Calculated values of the mean nearest-neighbour distance, band gap and formation energy are given below for 15 crystals of space group Amm2 that contain oxygen. They were obtained with r2SCAN, using VASP. Unlike the other quantities, the mean atomic mass follows from the formula and is not a calculated result.

```
crystal	mean nearest-neighbour distance (Å)	mean atomic mass (u)	band gap (eV)	formation energy (eV/atom)
Sc4ZrHfO10	2.0428	38	5.063	-3.864
La3ScO6	2.2505	56	4.088	-3.757
GeSiO3	1.7482	30	3.193	-2.018
ZrHf2Pb3O9	2.1005	81	3.119	-2.823
ZrHfTi2O8	1.9792	41	2.810	-3.486
SrCa2Ti3O9	2.0159	30	2.487	-3.455
KScSn2O6	2.0939	42	2.069	-2.197
AlIn3O4	2.0099	54	1.762	-1.845
Cs2AgAuO2	2.3527	100	1.671	-0.905
CaZn3O4	1.9974	38	1.639	-1.933
Ca8BiAs3O2	2.6188	56	1.541	-1.892
MgCu3O4	1.9367	35	0.000	-1.098
KScPb2O6	2.1692	59	0.000	-1.628
BaCaNb2O6	2.1500	46	0.000	-3.100
TiWO5	1.8825	45	0.000	-2.643
```

The largest mean nearest-neighbour distance in the table is found for Ca8BiAs3O2 (2.6188 Å), and the smallest mean nearest-neighbour distance for GeSiO3 (1.7482 Å). The mean nearest-neighbour distance tends to be larger where the mean atomic mass is higher. An exception is provided by TiWO5 and SrCa2Ti3O9. The mean atomic mass is higher for TiWO5, at 45 u compared with 30 u, yet the mean nearest-neighbour distance of TiWO5 is smaller, at 1.8825 Å compared with 2.0159 Å.